**Crystals that contain magnesium: band gap and effective electron mass**

The band gap and effective electron mass below were calculated for 6 crystals that contain magnesium with PBEsol, using GPAW 26.7.0. Relaxation of the structures was done earlier with PBE, not with the method used here. The mean atomic mass is not a calculated result but follows from the formula. PBEsol tends to give band gaps below the measured values. Whether every one of these crystals can actually be made is not settled by such calculations. Some exist only on paper.

```
crystal       structure  band gap (eV)  mean atomic mass (u)  electron mass (mₑ)
MgSc4ZnO8         F-43m          3.455                  28.4                0.53
Mg3Se2S            Imm2          2.506                  43.8                0.20
LiMgP            P4/nmm          1.482                  20.7                0.43
Mg6TeSe2S3         P3m1          1.264                  44.0                0.22
MgZn3Te4           P3m1          1.102                  91.4                0.09
Mg4Zn4Te5Se3         Pm          1.062                  77.1                0.11
```

The largest band gap belongs to MgSc4ZnO8 at 3.455 eV, the smallest band gap to Mg4Zn4Te5Se3 at 1.062 eV. A higher mean atomic mass tends to go with a smaller band gap. MgSc4ZnO8 and LiMgP are an exception. With 28.4 u against 20.7 u, MgSc4ZnO8 has the higher mean atomic mass, yet its band gap of 3.455 eV is larger than the 1.482 eV of LiMgP. Mg3Se2S (43.8 u) and Mg6TeSe2S3 (44.0 u) hardly differ in mean atomic mass, but their band gap is 2.506 eV and 1.264 eV. Averaged over the 3 crystals that contain tellurium, the band gap is 1.143 eV. For the others it is 2.481 eV.